## Computed mean nearest-neighbour distance, minimum optical phonon frequency and elastic constant C13 of crystals of four elements

This table records the calculated mean nearest-neighbour distance, minimum optical phonon frequency and elastic constant C13 for 7 crystals of four elements. All calculations were done with PET-OMAD-S in UPET.

| crystal | structure | mean nearest-neighbour distance (Å) | min. optical phonon at Γ (cm⁻¹) | C13 (GPa) |
|---|---|---|---|---|
| Ti2TaC2N | P-3m1 | 2.1437 | 158.73 | 171.2 |
| ScAl2In2N5 | I-4m2 | 2.0079 | 83.98 | 131.2 |
| Sc2GaIn2N5 | R-3m | 2.2349 | 77.42 | 94.8 |
| GaB3As2N2 | P3m1 | 1.8445 | 104.57 | 63.0 |
| AlIn2As2N | I-4m2 | 2.3396 | 62.80 | 59.6 |
| In3AsPN | P3m1 | 2.3768 | 37.14 | 47.6 |
| SrMg2AsP | P4mm | 2.6317 | 82.61 | 28.0 |

On the whole, the mean nearest-neighbour distance was smaller where the elastic constant C13 was higher, although the tendency was not strict. Comparing Ti2TaC2N with GaB3As2N2 went against the tendency: the elastic constant C13 of Ti2TaC2N was higher (171.2 GPa against 63.0 GPa), yet its mean nearest-neighbour distance was larger (2.1437 Å against 1.8445 Å). SrMg2AsP gave the largest mean nearest-neighbour distance of all the crystals listed (2.6317 Å), and GaB3As2N2 gave the smallest mean nearest-neighbour distance (1.8445 Å).